Crystals of space group P3m1: formation energy, mean nearest-neighbour distance and Fermi velocity

We calculated the formation energy, mean nearest-neighbour distance and Fermi velocity of 12 crystals of space group P3m1. The method was r2SCAN. The program was the unnamed code. The results are collected in the table below.

\begin{tabular}{lrrr}
\hline
crystal & formation energy (eV/atom) & mean nearest-neighbour distance (Å) & mean Fermi velocity (×10⁵ m/s) \\
\hline
NbAlN2 & -1.03 & 1.943 & 3.02 \\
TiWN & -0.85 & 2.087 & 5.47 \\
VWCN & -0.67 & 2.128 & 2.95 \\
TiTaCN & -1.18 & 2.163 & 4.24 \\
HfWN & -0.72 & 2.167 & 6.47 \\
HfNbSi & -0.17 & 2.565 & 4.70 \\
CuAgRu & 0.35 & 2.626 & 4.12 \\
InCuAuSb & -0.13 & 2.681 & 10.12 \\
TiAgIrRu & 0.10 & 2.687 & 2.51 \\
InAu2Sn & -0.04 & 2.772 & 10.31 \\
Ti2AlAg & -0.10 & 2.776 & 2.87 \\
InAgAu2 & 0.00 & 2.871 & 10.73 \\
\hline
\end{tabular}

There is a tendency in the table. Crystals with a higher formation energy generally show a larger mean nearest-neighbour distance. It holds for most crystals, but not necessarily for all. Be careful with this trend. For CuAgRu, the formation energy is 0.35 eV/atom and the mean nearest-neighbour distance is 2.626 Å. For Ti2AlAg, the formation energy is -0.10 eV/atom and the mean nearest-neighbour distance is 2.776 Å. Here the higher formation energy comes with a mean nearest-neighbour distance that is smaller.